Mean nearest-neighbour distance, density and band gap of crystals that contain beryllium

For 12 crystals that contain beryllium, the mean nearest-neighbour distance, density and band gap were calculated with rSCAN in GPAW 26.7.0. The results are listed in the table below. The mean atomic mass follows from the formula of each crystal and therefore does not depend on the calculations.

```
crystal               mean atomic mass (u)  mean nearest-neighbour distance (Å)  density (g/cm³)  band gap (eV)
LiBeP (P4/nmm)                        15.6                                2.345              2.0          1.503
BeS (zinc blende)                     20.5                                2.108              2.4          3.577
Be2Ge (antifluorite)                  30.2                                2.325              3.9          0.000
LiBeAs (P4/nmm)                       30.3                                2.436              3.5          1.391
Be2SeS (P-4m2)                        32.3                                2.153              3.4          2.963
Be4TeS3 (P-43m)                       32.5                                2.177              3.3          2.243
ZnBeS2 (P3m1)                         34.6                                2.167              3.4          3.575
Be2TeS (P-4m2)                        44.4                                2.235              4.0          2.021
LiBeSb (P4/nmm)                       45.9                                2.648              4.2          0.922
Be4Te3S (P-43m)                       56.4                                2.283              4.6          2.241
LaYBe3As4 (P-6m2)                     61.6                                2.360              4.4          0.000
BeTe (zinc blende)                    68.3                                2.448              5.0          2.340
```

In most of the table, where the band gap is larger, the mean nearest-neighbour distance is smaller. Compare BeTe (band gap 2.340 eV, mean nearest-neighbour distance 2.448 Å) with Be2Ge (band gap 0.000 eV, mean nearest-neighbour distance 2.325 Å). The band gap is larger for BeTe, but the mean nearest-neighbour distance is larger, contrary to the tendency. In the series LiBeP 2.345 Å, LiBeAs 2.436 Å, LiBeSb 2.648 Å, one element is replaced at each step by the next element down its group, and the mean nearest-neighbour distance increases every time. Of the crystals listed, LiBeSb has the largest mean nearest-neighbour distance, 2.648 Å, and BeS has the smallest, 2.108 Å.